Calculated values of lattice parameter a and density follow for 10 crystals of space group Fm-3m that contain chlorine. Method: PET-MAD-S 1.6+D3(BJ). Program: UPET 0.3.1. The calculations do not give the mean atomic mass. The formula fixes it.

| crystal | a (Å) | density (g/cm³) | mean atomic mass (u) |
|---|---|---|---|
| K2NaAsCl6 | 10.23 | 2.4 | 38.9 |
| K2AlAgCl6 | 9.97 | 2.8 | 42.6 |
| K2InAgCl6 | 10.30 | 3.1 | 51.4 |
| Rb2InAgCl6 | 10.35 | 3.6 | 60.6 |
| Cs2GeCl6 | 10.19 | 3.5 | 61.2 |
| Cs2PdCl6 | 10.17 | 3.7 | 65.0 |
| Cs2SnCl6 | 10.32 | 3.6 | 66.4 |
| Cs2InAgCl6 | 10.45 | 4.1 | 70.1 |
| Cs2AgSbCl6 | 10.64 | 3.9 | 70.8 |
| Cs2PbCl6 | 10.41 | 4.0 | 76.2 |

The lattice parameter a of Cs2AgSbCl6 is the largest in the set (10.64 Å). The lattice parameter a of K2AlAgCl6 is the smallest (9.97 Å). In most cases, a higher density goes with a larger lattice parameter a. Cs2PdCl6 and K2InAgCl6 do not fit. With 3.7 g/cm³ against 3.1 g/cm³, Cs2PdCl6 has the higher density. Its lattice parameter a, 10.17 Å, is nonetheless smaller than that of K2InAgCl6, 10.30 Å. K2InAgCl6 10.30 Å, Rb2InAgCl6 10.35 Å, Cs2InAgCl6 10.45 Å: one element steps down its group, and the lattice parameter a goes up at every step. The 3 crystals that contain potassium have a mean lattice parameter a of 10.17 Å. The others average 10.36 Å.